Young's modulus, density and Poisson's ratio for a set of crystals of three elements

The table lists the Young's modulus, density and Poisson's ratio of 12 crystals of three elements, calculated with PBE in GPAW 26.7.0.

| crystal | structure | Young's modulus (GPa) | density (g/cm³) | Poisson's ratio |
|---|---|---|---|---|
| TaMo3C4 | Pm-3m | 441.9 | 10.11 | 0.28 |
| VRuSb | half-Heusler | 132.0 | 8.26 | 0.36 |
| MnCo2Si | Heusler | 282.3 | 7.44 | 0.29 |
| HfSiC2 | P3m1 | 136.8 | 7.16 | 0.36 |
| In2CdSe4 | spinel | 45.0 | 5.68 | 0.35 |
| Ga2InAs3 | P6_3mc | 80.3 | 5.14 | 0.26 |
| Zn4SO3 | P-43m | 101.8 | 5.06 | 0.34 |
| Mg2ZnAg | Heusler | 61.5 | 5.06 | 0.32 |
| Y2ZnSe4 | spinel | 61.4 | 4.87 | 0.31 |
| CdZnS2 | P3m1 | 60.8 | 4.38 | 0.33 |
| Cs3IBr2 | P-6m2 | 10.9 | 3.54 | 0.31 |
| K3NaH4 | Pm-3m | 28.7 | 1.44 | 0.20 |

The highest density belongs to TaMo3C4, at 10.11 g/cm³. The lowest density belongs to K3NaH4, at 1.44 g/cm³. On the whole, the density and the Young's modulus rise together: where the density is higher, the Young's modulus is mostly higher too. Not every pair follows the tendency. In2CdSe4 has the higher density (5.68 g/cm³, compared with 5.06 g/cm³ for Zn4SO3), yet its Young's modulus is lower (45.0 GPa, compared with 101.8 GPa).